## Computed values for crystals that contain nickel: volume per atom, formation energy and maximum zone-centre phonon frequency without LO shift

The table lists the volume per atom, formation energy and maximum zone-centre phonon frequency without LO shift of 10 crystals that contain nickel. The values were calculated with MACE-MPA-0 in MACE 0.3.16.

```
crystal,structure,volume per atom (Å³),formation energy (eV/atom),"max. phonon at Γ, no LO shift (cm⁻¹)"
Al2CoNi,P4/mmm,11.8,-0.63,367.6
Ni8PtRu3,C2/m,12.2,0.14,232.8
Ni7PdSi8,Pm,12.4,-0.50,386.1
Ni5Au2,C2/m,12.9,0.11,210.5
Ni2CuAg,F-43m,13.0,0.25,209.7
MnFeNi3Pt3,P4mm,13.4,-0.19,243.1
NiMo,CsCl type,13.4,0.29,123.2
GaNi2As,Pmn2_1,13.9,-0.31,233.6
Ti4Ni3Ir,P4/mmm,14.1,-0.49,284.8
In2NiCu,P2/m,18.3,-0.10,215.1
```

The formation energy and the maximum zone-centre phonon frequency without LO shift tend to move in opposite directions. A higher formation energy usually goes with a lower maximum zone-centre phonon frequency without LO shift. Ni8PtRu3 and Ni5Au2 are an exception. Ni8PtRu3 has the higher formation energy (0.14 eV/atom against 0.11 eV/atom). Yet its maximum zone-centre phonon frequency without LO shift is higher, at 232.8 cm⁻¹ against 210.5 cm⁻¹.